Computed data for crystals of space group P1 that contain nitrogen: band gap and lattice parameter c

Listed below are the band gap and lattice parameter c of 11 crystals of space group P1 that contain nitrogen. All values were calculated with PBEsol in the unnamed code.

| crystal | band gap (eV) | c (Å) |
|---|---|---|
| Al2GaInSbN3 | 0.000 | 7.052 |
| YSc2In2N5 | 1.397 | 7.341 |
| SiGe3N4O2 | 3.235 | 5.434 |
| ZrHf2Sn3N8 | 1.101 | 6.508 |
| AlGa3In2N6 | 1.321 | 5.693 |
| TiTaNbCN2 | 0.000 | 5.767 |
| Ga3In2AsN4 | 0.216 | 5.982 |
| ZrHf2Ge3N8 | 2.197 | 5.889 |
| Mg3ZnSi4N8 | 3.691 | 6.408 |
| YAl6GaIn4N12 | 1.597 | 8.434 |
| Ti3GeN4O2 | 2.248 | 5.814 |

For these crystals, lattice parameter c and band gap are not clearly related. Averaged over the 3 crystals that contain germanium, the lattice parameter c is 5.712 Å. The remaining crystals average 6.648 Å.

Among these crystals, YAl6GaIn4N12 has the largest lattice parameter c, at 8.434 Å, and SiGe3N4O2 the smallest lattice parameter c, at 5.434 Å. For Ga3In2AsN4 and ZrHf2Ge3N8, the lattice parameter c is almost the same (5.982 Å, 5.889 Å), while the band gap differs clearly (0.216 eV, 2.197 eV).